Listed below are the volume per atom, density, minimum optical phonon frequency and maximum zone-centre phonon frequency without LO shift of 14 crystals of two elements. All values were calculated at the PET-OMat-S+D3(BJ) level, with UPET 0.3.1 used throughout.

| crystal | structure | volume per atom (Å³) | density (g/cm³) | min. optical phonon at Γ (cm⁻¹) | max. phonon at Γ, no LO shift (cm⁻¹) |
|---|---|---|---|---|---|
| In2S3 | R-3m | 22.1 | 4.9 | -81.34 | 292 |
| Sb2Te3 | Pnma | 31.8 | 6.5 | 12.79 | 167 |
| In2Te3 | Cmc2_1 | 33.3 | 6.1 | 24.84 | 181 |
| Sb2S3 | Pnma | 23.4 | 4.8 | 27.51 | 324 |
| AsI3 | P6_3 | 38.8 | 4.9 | 36.51 | 195 |
| In2Te5 | I4/m | 33.5 | 6.1 | 37.72 | 187 |
| HgO | Pnma | 16.9 | 10.6 | 40.33 | 559 |
| InTe | C2/m | 30.5 | 6.6 | 44.21 | 180 |
| BaSe3 | C2/m | 28.8 | 5.4 | 54.11 | 174 |
| MgI2 | R-3m | 33.5 | 4.6 | 66.64 | 268 |
| SnSe2 | CdI2 type | 25.7 | 6.0 | 118.55 | 247 |
| MoSi2 | P6_422 | 13.1 | 6.4 | 183.95 | 433 |
| Al2O3 | C2/m | 9.5 | 3.6 | 203.89 | 827 |
| PtS2 | CdI2 type | 17.2 | 8.3 | 290.80 | 340 |

The highest maximum zone-centre phonon frequency without LO shift in the table is found for Al2O3 (827 cm⁻¹), and the lowest for Sb2Te3 (167 cm⁻¹). Where the maximum zone-centre phonon frequency without LO shift is higher, the volume per atom is mostly smaller. MgI2 goes against this: its maximum zone-centre phonon frequency without LO shift is higher than that of BaSe3 (268 cm⁻¹ against 174 cm⁻¹), yet its volume per atom is larger (33.5 Å³ against 28.8 Å³). For AsI3 relative to Sb2Te3, too, the tendency is not observed. With 195 cm⁻¹ against 167 cm⁻¹, the maximum zone-centre phonon frequency without LO shift of AsI3 is higher, whereas its volume per atom of 38.8 Å³ is larger than the value of 31.8 Å³ found for Sb2Te3. The mean maximum zone-centre phonon frequency without LO shift is 179 cm⁻¹ for the 4 crystals that contain tellurium and 366 cm⁻¹ for those that do not.

Imaginary phonon frequencies are represented in the table by negative numbers. When at least one is found, the structure cannot be regarded as stable in this form.